## Results for crystals that contain iron: net spin moment per atom and formation energy

Calculated quantities: net spin moment per atom and formation energy. Set: 13 crystals that contain iron. Method: PBE. Program: Quantum ESPRESSO. Unlike the other quantities, the mean atomic mass requires no calculation of the crystal. It is fixed by the formula. Calculations of this kind do not show whether all of these crystals can be made. Some of them exist only on paper.

| crystal | structure | net moment per atom (μB) | mean atomic mass (u) | formation energy (eV/atom) |
|---|---|---|---|---|
| LiFePO4 | Pnma | 0.6 | 23 | -1.94 |
| LiFePO4 | I-4 | 0.6 | 23 | -1.90 |
| K2LiFeF6 | P-3m1 | 0.5 | 25 | -2.62 |
| LaAl2FeO6 | P4/mmm | 0.5 | 34 | -2.35 |
| LiFe3Co3Si4 | R3m | 0.5 | 42 | -0.37 |
| Fe3Si | Pm-3n | 1.7 | 49 | -0.26 |
| Ba2NbFeO6 | Pmm2 | 0.4 | 52 | -2.50 |
| FeCo4 | I4/mmm | 1.8 | 58 | 0.02 |
| Fe2NiCu | P4/mmm | 1.5 | 58 | 0.03 |
| FeRuBi2O6 | Cm | 0.6 | 67 | -0.97 |
| Fe6Pd5Pt | P4/mmm | 1.7 | 89 | -0.10 |
| CrFeNiPt | P4mm | 0.9 | 90 | -0.05 |
| HfFe2 | cubic Laves | 1.1 | 97 | -0.35 |

The data show a tendency for a higher formation energy to go with a larger net spin moment per atom. LiFe3Co3Si4 and LiFePO4 (Pnma) deviate from this tendency. LiFe3Co3Si4 has the higher formation energy of the two (-0.37 eV/atom against -1.94 eV/atom), yet its net spin moment per atom is smaller than that of LiFePO4 (Pnma) (0.5 μB against 0.6 μB). Mean net spin moment per atom: 0.5 μB for the 5 crystals that contain oxygen, 1.2 μB for the remaining crystals.